Worked example: density of states near the Fermi level and work function of films with (001) faces

The table below lists the density of states near the Fermi level and work function of 10 films with (001) faces, all calculated with LDA in SIESTA. The structures used here were not relaxed with the same method: they had been relaxed with PBEsol beforehand.

| crystal | crystal structure | film | DOS within 0.2 eV of the Fermi level (states/eV per atom) | work function (eV) |
|---|---|---|---|---|
| Al9Rh2(001) | P2_1/c | 8.6 Å | 0.393 | 4.338 |
| Ta2NbC3(001) | Immm | 18.9 Å | 0.375 | 4.183 |
| CoRuSi2(001) | P2_1 | 4.6 Å | 0.735 | 4.743 |
| Ir(001) | fcc | 13.4 Å | 1.073 | 5.648 |
| MgPb(001) | Pmma | 21.4 Å | 0.410 | 3.792 |
| Al12Mo(001) | Im-3 | 7.5 Å | 0.388 | 4.023 |
| CoRh(001) | P2/m | 6.3 Å | 1.601 | 5.177 |
| Al2Ni(001) | – | 12 Å, Ni at the surface | 0.551 | 4.252 |
| MnGaFeAs(001) | P2_1 | 14.0 Å | 0.884 | 4.592 |
| NiPd(001) | C2/m | 8.6 Å | 1.594 | 5.185 |

Compare the density of states near the Fermi level with the work function: where one is higher, the other is usually larger too. MgPb(001) and Ta2NbC3(001) go against this. The density of states near the Fermi level is higher for MgPb(001) (0.410 states/eV per atom) than for Ta2NbC3(001) (0.375 states/eV per atom), whereas the work function of MgPb(001), 3.792 eV, is smaller than that of Ta2NbC3(001), 4.183 eV.